## Calculated band gaps for crystals that contain nitrogen

For 10 crystals that contain nitrogen, the band gaps given here come from PBE0@PBE calculations run in GPAW. Before these calculations, all structures had been relaxed with PBE. Unlike the other columns, the mean atomic mass follows directly from the formula.

| crystal | band gap (eV) | mean atomic mass (u) |
|---|---|---|
| AlNO4 (I-4) | 8.56 | 17.50 |
| Mg3N2O8 (P2_1/c) | 7.93 | 17.61 |
| Si3N4 (I-43d) | 6.20 | 20.04 |
| Mg4ZrN4 (P-43m) | 4.23 | 27.16 |
| SiPN3 (Amm2) | 3.36 | 20.22 |
| Ge2SnN4 (R3m) | 2.47 | 45.71 |
| Al2GaB3P3N3 (P31m) | 2.47 | 24.25 |
| Al2Ga2AsP2N (Cm) | 2.33 | 43.04 |
| AlIn2N3 (I-4m2) | 1.97 | 49.77 |
| AlGa2PN2 (I-4m2) | 1.48 | 37.57 |

Among these crystals, the largest band gap belongs to AlNO4 and the smallest band gap to AlGa2PN2. Crystals with a larger band gap mostly have a lower mean atomic mass, though not without exception. Ge2SnN4 and AlGa2PN2 go against this tendency: Ge2SnN4 has the larger band gap (2.47 eV against 1.48 eV), yet its mean atomic mass is higher (45.71 u against 37.57 u). The mean band gap is 2.09 eV for the 3 crystals that contain gallium and 4.96 eV for all others.